## Calculated values of formation energy and minimum optical phonon frequency for a set of crystals that contain scandium

The table below lists the formation energy and minimum optical phonon frequency of 9 crystals that contain scandium, all calculated with PET-OMat-S in UPET.

```json
[
  {"crystal": "ScTaH2", "structure": "Pmmm", "formation energy (eV/atom)": -0.277, "min. optical phonon at Γ (cm⁻¹)": 130.49},
  {"crystal": "ScB4P5", "structure": "R3m", "formation energy (eV/atom)": -0.354, "min. optical phonon at Γ (cm⁻¹)": -72.36},
  {"crystal": "Sc6AlGaC2", "structure": "P4/mmm", "formation energy (eV/atom)": -0.654, "min. optical phonon at Γ (cm⁻¹)": 119.73},
  {"crystal": "ScGeSbSe4", "structure": "I-4m2", "formation energy (eV/atom)": -0.662, "min. optical phonon at Γ (cm⁻¹)": -123.30},
  {"crystal": "ScGa2N3", "structure": "P6_3mc", "formation energy (eV/atom)": -0.857, "min. optical phonon at Γ (cm⁻¹)": 51.96},
  {"crystal": "YSc4B2N7", "structure": "Cm", "formation energy (eV/atom)": -1.283, "min. optical phonon at Γ (cm⁻¹)": 114.36},
  {"crystal": "Y3Sc2GaN6", "structure": "P2/m", "formation energy (eV/atom)": -1.439, "min. optical phonon at Γ (cm⁻¹)": -85.27},
  {"crystal": "Sc4InN5", "structure": "I4/m", "formation energy (eV/atom)": -1.503, "min. optical phonon at Γ (cm⁻¹)": 165.28},
  {"crystal": "Y2Sc5AlN8", "structure": "C222", "formation energy (eV/atom)": -1.707, "min. optical phonon at Γ (cm⁻¹)": -75.66}
]
```

We see no clear connection between formation energy and minimum optical phonon frequency across these crystals. For Sc6AlGaC2 and ScGeSbSe4 the formation energy is almost the same (-0.654 eV/atom versus -0.662 eV/atom), yet the minimum optical phonon frequency of Sc6AlGaC2 is 119.73 cm⁻¹ and that of ScGeSbSe4 is -123.30 cm⁻¹. If you sort by formation energy, ScTaH2 comes out on top with -0.277 eV/atom, while Y2Sc5AlN8 sits at the bottom with -1.707 eV/atom.

A quick reminder about the table: imaginary phonon frequencies are listed as negative numbers, and any of them means the structure is not stable in this form.